The following table gives defect formation energy, maximum shift of a host atom and gap between filled and empty levels for 9 oxygen interstitials. The values were obtained from PBEsol calculations performed with the unnamed plane-wave code.

| crystal | crystal structure | defect | defect formation energy (eV) | max. shift of a host atom (Å) | gap between filled and empty levels (eV) |
|---|---|---|---|---|---|
| TiPtGe | R3m | O interstitial, −0.5% biaxial strain in the (111) plane, cell of 25 atoms | −0.375 | 0.490 | 0.62 |
| Zn2CdS3 | I-4m2 | O interstitial, cell of 31 atoms | 0.029 | 0.577 | 1.43 |
| Sr3GeO5 | P-43m | O interstitial, cell of 37 atoms | −0.290 | 0.140 | 2.41 |
| NaV3O8 | P2_1/m | O interstitial, cell of 49 atoms | 0.713 | 0.715 | 1.34 |
| Si4Ge | C2 | O interstitial, cell of 31 atoms | −2.678 | 0.421 | 0.56 |
| NaMgF3 | Pnma | O interstitial, cell of 41 atoms | 3.080 | 1.088 | 3.54 |
| TiO2 | Imma | O interstitial, +3% biaxial strain in the (100) plane, cell of 31 atoms | 5.641 | 0.697 | 2.42 |
| In2O3 | Ia-3 | O interstitial, cell of 41 atoms | 1.638 | 0.996 | 0.66 |
| MgZnSiO4 | Imma | O interstitial, cell of 29 atoms | 1.457 | 1.084 | 2.99 |

A larger maximum shift of a host atom is, for the most part, accompanied by a higher defect formation energy. The O interstitial in MgZnSiO4 and the O interstitial in TiO2 run against this tendency. The maximum shift of a host atom of the O interstitial in MgZnSiO4 is larger (1.084 Å against 0.697 Å), yet its defect formation energy is lower (1.457 eV against 5.641 eV). Of the crystals listed, 3 contain germanium. Their mean defect formation energy is −1.114 eV, while that of the others is 2.093 eV. Of all entries, the defect formation energy is highest for the O interstitial in TiO2, at 5.641 eV, and lowest for the O interstitial in Si4Ge, at −2.678 eV.

The defect energies refer to neutral defects and to atoms exchanged with the pure elements.